Here are 9 crystals of space group Cm with their formation energy, Fermi velocity and density of states near the Fermi level, calculated with PBE using GPAW. Keep in mind that the mean atomic mass comes from the formula, not from the calculations.

```
crystal   mean atomic mass (u)  formation energy (eV/atom)  mean Fermi velocity (×10⁵ m/s)  DOS within 0.2 eV of the Fermi level (states/eV per atom)
TiMoH                    48.27                     −0.1321                           3.411                                                      0.751
VMoH                     49.30                     −0.0928                           5.274                                                      0.405
Ga3Sn                    81.97                      0.0416                           9.705                                                      0.282
Co2RhRu                  80.46                      0.0970                           2.720                                                      1.295
Al2CuPt                  78.15                     −0.5738                           7.754                                                      0.263
TiNbSiGe                 60.37                     −0.4119                           4.878                                                      0.459
InAlSb2                  96.33                      0.0407                           8.336                                                      0.434
TaNbCN                   74.97                     −0.7220                           3.330                                                      0.528
TiTaSiGe                 82.38                     −0.3407                           4.384                                                      0.500
```

There is a tendency for a higher density of states near the Fermi level to come with a lower Fermi velocity. TiMoH and TaNbCN go the other way. The density of states near the Fermi level is 0.751 states/eV per atom for TiMoH and 0.528 states/eV per atom for TaNbCN, so higher for TiMoH, but the Fermi velocity of TiMoH is higher, 3.411 ×10⁵ m/s against 3.330 ×10⁵ m/s. Of all the crystals here, Ga3Sn has the highest Fermi velocity (9.705 ×10⁵ m/s) and Co2RhRu the lowest (2.720 ×10⁵ m/s).